For 18 crystals of space group Cc, the longitudinal speed of sound, mean nearest-neighbour distance and maximum zone-centre phonon frequency without LO shift were calculated with PET-OMAD-S. The calculations were performed with UPET, and the results are collected in the table.

```
crystal	longitudinal speed of sound (km/s)	mean nearest-neighbour distance (Å)	max. phonon at Γ, no LO shift (cm⁻¹)
NbVO5	6.23	1.77	941
Mg2VInO6	5.78	1.90	821
Ga2BP3	6.78	2.10	670
SiS2	4.69	2.14	560
Al2S3	5.45	2.23	496
AgHgPS3	3.16	2.25	440
Ga2S3	4.25	2.25	393
GaInS3	3.50	2.29	381
SiSe2	3.13	2.29	456
GaCuSeS	4.73	2.30	331
CuGe2As3	4.47	2.37	271
ZnSnAsP	4.57	2.42	329
GaCuTeSe	3.95	2.44	228
In2S3	2.99	2.46	334
MgAg2SnTe3S	3.19	2.58	331
Ag2HgSnTe3S	3.05	2.60	288
BaSbCl	2.85	2.90	141
Sr2Hf2Pb2Bi	2.65	3.01	159
```

In general, a higher longitudinal speed of sound is accompanied by a smaller mean nearest-neighbour distance. One deviation from the trend is found when ZnSnAsP is compared with AgHgPS3: with a higher longitudinal speed of sound (4.57 km/s against 3.16 km/s), ZnSnAsP nevertheless has a mean nearest-neighbour distance that is larger (2.42 Å against 2.25 Å). A further exception is found for GaCuTeSe and SiSe2: GaCuTeSe has the higher longitudinal speed of sound of the two (3.95 km/s against 3.13 km/s), yet its mean nearest-neighbour distance (2.44 Å) is larger than that of SiSe2 (2.29 Å). When the crystals are divided according to whether they contain silver, the mean longitudinal speed of sound is 3.13 km/s for the 3 that do and 4.40 km/s for those that do not. A monotonic decrease of the longitudinal speed of sound is found down the group in the series Al2S3 5.45 km/s, Ga2S3 4.25 km/s, In2S3 2.99 km/s. The longitudinal speed of sound ranges from 2.65 km/s for Sr2Hf2Pb2Bi to 6.78 km/s for Ga2BP3.